The table below collects the density of states near the Fermi level and maximum atomic spin moment for 15 gallium-doped crystals, computed with PBEsol in VASP 6.6.1.

| crystal | crystal structure | defect | DOS within 0.4 eV of the Fermi level (states/eV per atom) | max. spin moment of an atom (μB) |
|---|---|---|---|---|
| MnB2 | P6/mmm | Ga-doped, cell of 24 atoms | 0.29 | 2.2 |
| CrO2 | P4_2/mnm | Ga-doped, cell of 24 atoms | 0.37 | 2.0 |
| FeHO2 | Pmn2_1 | Ga-doped, cell of 32 atoms | 0.47 | 1.0 |
| Al2CoNi | Cmmm | Ga-doped, +0.5% biaxial strain in the (001) plane, cell of 32 atoms | 0.54 | 0.3 |
| CoSi | CsCl type | Ga-doped, cell of 32 atoms | 0.67 | 0.5 |
| Fe2SiGe | P-6m2 | Ga-doped, cell of 36 atoms | 0.77 | 1.3 |
| ThCo2Si2 | I4/mmm | Ga-doped, cell of 25 atoms | 0.78 | 0.4 |
| CoO | R-3m | Ga-doped, cell of 28 atoms | 0.82 | 2.3 |
| FeCoPt2 | P4/mmm | Ga-doped, cell of 32 atoms | 0.89 | 3.0 |
| Fe5SiB2 | I4/mcm | Ga-doped, cell of 32 atoms | 0.91 | 1.9 |
| Co3NiB2 | Cmmm | Ga-doped, cell of 36 atoms | 0.94 | 0.9 |
| Mn2Ge | P6_3/mmc | Ga-doped, cell of 36 atoms | 0.96 | 2.3 |
| Co13Pt3 | P-6m2 | Ga-doped, cell of 48 atoms | 1.05 | 1.7 |
| Fe8Co5Ni3 | Cmmm | Ga-doped, cell of 32 atoms | 1.10 | 2.4 |
| InNi3 | Cu3Au type | Ga-doped, cell of 32 atoms | 1.13 | 0.3 |

Here the density of states near the Fermi level doesn't say much about the maximum atomic spin moment, and the two don't line up in any clear way.